Calculated minimum direct gap and volume per atom for crystals of three elements

I calculated the minimum direct gap and volume per atom of 13 crystals of three elements with SCAN in VASP, and the results are in the table below. The mean atomic mass is given by the formula alone, so it is not a calculated result.

```
crystal	minimum direct gap (eV)	mean atomic mass (u)	volume per atom (Å³)
CaSeO4 (I4_1/a)	4.15	31	12.32
LiNbO3 (R3c)	3.86	30	10.72
Mg4Se3S (P-6m2)	2.86	46	23.51
NaLi2Sb (Heusler)	2.30	40	19.67
K2PdO2 (Immm)	1.96	43	17.00
K2PdCl4 (P4/mmm)	1.90	47	28.69
Ag2PbO2 (C2/c)	1.70	91	17.36
K2PdBr4 (P4/mmm)	1.51	72	33.41
B2SbAs (P-4m2)	1.07	55	15.83
Si5GeSn2 (P-42m)	0.53	56	23.57
ZrSeS (Imma)	0.35	67	25.05
Al3BSb4 (P-4m2)	0.34	72	26.44
YPtSb (half-Heusler)	0.19	135	23.25
```

There is a general tendency for the mean atomic mass to fall as the minimum direct gap rises, though not in every case. This does not hold for Ag2PbO2 and Si5GeSn2. Although Ag2PbO2 has a larger minimum direct gap, 1.70 eV against 0.53 eV, its mean atomic mass of 91 u is higher than the 56 u of Si5GeSn2. If you separate the 4 crystals that contain oxygen from the others, the mean minimum direct gap comes to 2.92 eV for them and 1.23 eV for the rest. The smallest minimum direct gap belongs to YPtSb, at 0.19 eV. The largest belongs to CaSeO4, at 4.15 eV.